## Crystals that contain calcium: elastic constant C12, elastic constant C11 and volume per atom

This table brings together 7 crystals that contain calcium and their elastic constant C12, elastic constant C11 and volume per atom. The numbers come from BEEF-vdW calculations run in VASP 6.6.1.

| crystal | C12 (GPa) | C11 (GPa) | volume per atom (Å³) |
|---|---|---|---|
| CaTe (zinc blende) | 22 | 26.73 | 45.683 |
| Ca3GeO (Pm-3m) | 23 | 116.90 | 21.593 |
| Ca6SiGeO2 (P4/mmm) | 24 | 121.36 | 21.404 |
| Ca3SiO (Pm-3m) | 24 | 124.59 | 21.230 |
| Ca2ScTaO6 (Fm-3m) | 76 | 317.41 | 13.271 |
| CaBiAsO6 (P312) | 98 | 206.86 | 13.830 |
| Ca2NbAlO6 (Fm-3m) | 105 | 300.62 | 11.646 |

The volume per atom and the elastic constant C11 mostly pull in opposite directions here: a larger volume per atom usually comes with a lower elastic constant C11. Not every crystal fits, though. Ca2ScTaO6 has a larger volume per atom than Ca2NbAlO6 (13.271 Å³ against 11.646 Å³), yet a higher elastic constant C11 (317.41 GPa against 300.62 GPa). The volume per atom ranges from 11.646 Å³ for Ca2NbAlO6 up to 45.683 Å³ for CaTe.